Computed maximum atomic spin moment and density of states near the Fermi level of films with (111) faces

The maximum atomic spin moment and density of states near the Fermi level in the following table are calculated values. They were obtained with WC in FLEUR for 14 films with (111) faces. The crystal structures were relaxed beforehand with PBE, a different method from the one used for these calculations.

```
crystal         crystal structure                     film  max. spin moment of an atom (μB)  DOS within 0.2 eV of the Fermi level (states/eV per atom)
MnPt3(111)             Cu3Au type                    6.8 Å                              4.06                                                       1.11
Fe2Ag(111)                      –   7 Å, Fe at the surface                              3.15                                                       1.69
FeNi3(111)             Cu3Au type                    4.1 Å                              2.90                                                       1.21
Fe3Pd(111)             Cu3Au type                    4.3 Å                              2.88                                                       1.41
Fe(111)                       bcc                    9.0 Å                              2.80                                                       1.17
Fe3Ge(111)             Cu3Au type                   10.5 Å                              2.33                                                       0.62
CoRh(111)                       –   9 Å, Co at the surface                              2.00                                                       1.70
Co2Ag(111)                      –   7 Å, Co at the surface                              1.98                                                       2.05
Ni3Pt(111)             Cu3Au type                    8.4 Å                              0.77                                                       1.73
Ni(111)                       fcc                    8.1 Å                              0.72                                                       1.82
Ni2Au3(111)                     –  12 Å, Ni at the surface                              0.71                                                       1.53
Ti4Ta2Ni3(111)                  –  10 Å, Ta at the surface                              0.19                                                       1.81
FeSi2(111)               fluorite                   15.6 Å                              0.00                                                       0.86
Co2WSi3(111)                    –   12 Å, W at the surface                              0.00                                                       0.54
```

In this table, the maximum atomic spin moment and the density of states near the Fermi level show no clear relation. The highest density of states near the Fermi level in the table belongs to Co2Ag(111) and the lowest density of states near the Fermi level to Co2WSi3(111).